**Crystals that contain oxygen: elastic constant C44, elastic constant C12, shear modulus and volume per atom**

We calculated the elastic constant C44, elastic constant C12, shear modulus and volume per atom of 7 crystals that contain oxygen with MACE-MPA-0+D3(BJ), using MACE 0.3.16, and collected the results in the table below.

| crystal | C44 (GPa) | C12 (GPa) | shear modulus (GPa) | volume per atom (Å³) |
|---|---|---|---|---|
| LaTaPb2O6 (R-3) | 41 | 101.51 | 35.72 | 15.62 |
| NaNbO3 (R-3) | 27 | 80.60 | 38.89 | 13.01 |
| TaAg3Sb2O9 (P-3m1) | 100 | 109.34 | 84.81 | 12.57 |
| Sr2ZrSnO6 (P4/m) | 84 | 93.72 | 86.43 | 13.82 |
| HfGeO4 (P-42_1m) | 108 | 170.29 | 101.64 | 10.94 |
| La2Si2O7 (Fd-3m) | 110 | 143.19 | 104.11 | 11.27 |
| BaSr2Ti4PbO12 (P4/mmm) | 107 | 99.69 | 104.89 | 12.30 |

As a rule, a higher elastic constant C44 comes with a smaller volume per atom here, with some exceptions. LaTaPb2O6 and NaNbO3 run the other way. The elastic constant C44 of LaTaPb2O6, at 41 GPa, is higher than the 27 GPa of NaNbO3, yet the volume per atom of LaTaPb2O6 is larger, at 15.62 Å³ against 13.01 Å³. The volume per atom is largest for LaTaPb2O6 (15.62 Å³) and smallest for HfGeO4 (10.94 Å³). These calculations do not show whether all of these crystals can be made. Some of them exist only on paper.